The density of states near the Fermi level and maximum atomic spin moment of point defects in crystals that contain platinum

The table lists the density of states near the Fermi level and maximum atomic spin moment of 9 point defects in crystals that contain platinum. The values were calculated with PBE in Quantum ESPRESSO.

| crystal | crystal structure | defect | DOS within 0.4 eV of the Fermi level (states/eV per atom) | max. spin moment of an atom (μB) |
|---|---|---|---|---|
| Al3CoPtRh | P4mm | Rh-on-Pt antisite, cell of 24 atoms | 0.43 | 0.72 |
| Fe5Ni4Pt | P2/m | 25% Cu | 0.75 | 2.76 |
| FePt | P4/mmm | 12.5% Au, +1.6% biaxial strain in the (001) plane | 0.76 | 3.05 |
| Fe2NiPt | Cmmm | 25% Co | 0.82 | 2.80 |
| Fe2Ni3Pt3 | P-4m2 | Ni vacancy (next to 4 Fe, 4 Ni and 4 Pt), cell of 31 atoms | 0.91 | 3.16 |
| Mn3Ni8Pt | P4/mmm | 12.5% Co | 1.07 | 3.32 |
| FeNi6Pt | P4/mmm | Ni vacancy (next to 4 Fe and 8 Ni), cell of 31 atoms | 1.20 | 2.94 |
| Co2PdPt | Cmmm | Pd vacancy, cell of 31 atoms | 1.30 | 1.98 |
| Ni3Pt | Cu3Au type | Zn-doped, cell of 32 atoms | 1.52 | 0.64 |

The maximum atomic spin moment does not follow the density of states near the Fermi level in any clear way here. The density of states near the Fermi level ranges from 0.43 states/eV per atom for the Rh-on-Pt antisite in Al3CoPtRh to 1.52 states/eV per atom for Zn-doped Ni3Pt.